## Table of transverse speed of sound, minimum optical phonon frequency and density for crystals that contain tin

Here are 8 crystals that contain tin. The columns show transverse speed of sound, minimum optical phonon frequency and density. These are calculated values. The method is PET-OMAD-S, and the program is UPET 0.3.1.

| crystal | transverse speed of sound (km/s) | min. optical phonon at Γ (cm⁻¹) | density (g/cm³) |
|---|---|---|---|
| Rb2HgSnTe4 (I-42m) | 1.207 | 25.3 | 5.930 |
| Hg6Sn2TeSe7 (Pm) | 1.339 | 22.2 | 9.105 |
| KSnBi (P6_3mc) | 1.430 | 26.8 | 5.396 |
| MgAgSn (half-Heusler) | 1.722 | 138.3 | 6.228 |
| CdSnF6 (R-3) | 1.790 | 93.2 | 4.587 |
| ScAuSn (half-Heusler) | 2.191 | 150.7 | 9.074 |
| HfNiSn (half-Heusler) | 2.558 | 170.8 | 10.714 |
| HfSi2SnO8 (Cmmm) | 4.442 | 84.2 | 6.646 |

Among these crystals, HfNiSn has the highest minimum optical phonon frequency. Hg6Sn2TeSe7 has the lowest one. The transverse speed of sound and the minimum optical phonon frequency tend to rise together. A higher transverse speed of sound usually comes with a higher minimum optical phonon frequency. Some crystals may not follow. Not every pair fits. HfSi2SnO8 has the higher transverse speed of sound, 4.442 km/s compared with 1.722 km/s for MgAgSn. Its minimum optical phonon frequency, 84.2 cm⁻¹, is lower than the 138.3 cm⁻¹ of MgAgSn.